The table below collects the density and lattice parameter a for 7 crystals of space group P-43m that contain tellurium, computed with SevenNet-0+D3(BJ) in SevenNet. As for the mean atomic mass, that's read straight off the formula rather than computed.

<table>
<tr><th>crystal</th><th>density (g/cm³)</th><th>a (Å)</th><th>mean atomic mass (u)</th></tr>
<tr><td>VCu3Te4</td><td>6.5</td><td>5.7726</td><td>94.0</td></tr>
<tr><td>Zn3BeTe4</td><td>5.6</td><td>5.9629</td><td>89.4</td></tr>
<tr><td>ZnBe3Te4</td><td>5.4</td><td>5.7006</td><td>75.4</td></tr>
<tr><td>SrLi3GaTe4</td><td>4.1</td><td>6.5153</td><td>76.5</td></tr>
<tr><td>SrLi3InTe4</td><td>4.1</td><td>6.6554</td><td>81.5</td></tr>
<tr><td>SrLi3AlTe4</td><td>3.9</td><td>6.4826</td><td>71.8</td></tr>
<tr><td>SrLi3ScTe4</td><td>3.7</td><td>6.6585</td><td>73.8</td></tr>
</table>

If we look down the lattice parameter a column, SrLi3ScTe4 has the largest lattice parameter a, 6.6585 Å, while ZnBe3Te4 has the smallest lattice parameter a, 5.7006 Å. There's a trend here: go to a larger lattice parameter a and the density tends to be lower. One exception is SrLi3InTe4 against SrLi3AlTe4: SrLi3InTe4 has the larger lattice parameter a (6.6554 Å against 6.4826 Å), yet its density is higher, 4.1 g/cm³ against 3.9 g/cm³. Here is a group trend. Moving one element down its column of the periodic table, the lattice parameter a grows each time: SrLi3AlTe4 6.4826 Å, SrLi3GaTe4 6.5153 Å, SrLi3InTe4 6.6554 Å.